This table holds work function and density of states near the Fermi level for 8 films with (001) faces. The values come from SCAN calculations run in GPAW 26.7.0. The crystal structures had been relaxed with PBE before these calculations.

```
crystal       crystal structure                     film  work function (eV)  DOS within 0.2 eV of the Fermi level (states/eV per atom)
TaC(001)              rock salt                   11.2 Å                3.64                                                       0.31
TaNb2C3(001)             I4/mmm                   13.4 Å                3.57                                                       0.31
Ta2Mo(001)                 Fmmm                    6.8 Å                4.75                                                       1.10
Cd(001)                       –  11 Å, Cd at the surface                4.33                                                       0.42
TiN(001)              rock salt                   12.7 Å                2.85                                                       0.36
Ca2Ag7(001)                Cmcm                   14.3 Å                4.01                                                       0.39
Ta(001)                       –  10 Å, Ta at the surface                3.80                                                       0.81
ZrNi(001)                  Cmcm                   10.2 Å                3.98                                                       0.77
```

A close match in work function does not mean a close density of states near the Fermi level: Ca2Ag7(001) (4.01 eV, 0.39 states/eV per atom) and ZrNi(001) (3.98 eV, 0.77 states/eV per atom) show this. The work function and the density of states near the Fermi level tend to rise together: a larger work function usually comes with a higher density of states near the Fermi level. The tendency does not hold for Cd(001) and Ta(001). The work function of Cd(001) is larger, at 4.33 eV against 3.80 eV, but its density of states near the Fermi level is lower: 0.42 states/eV per atom against 0.81 states/eV per atom.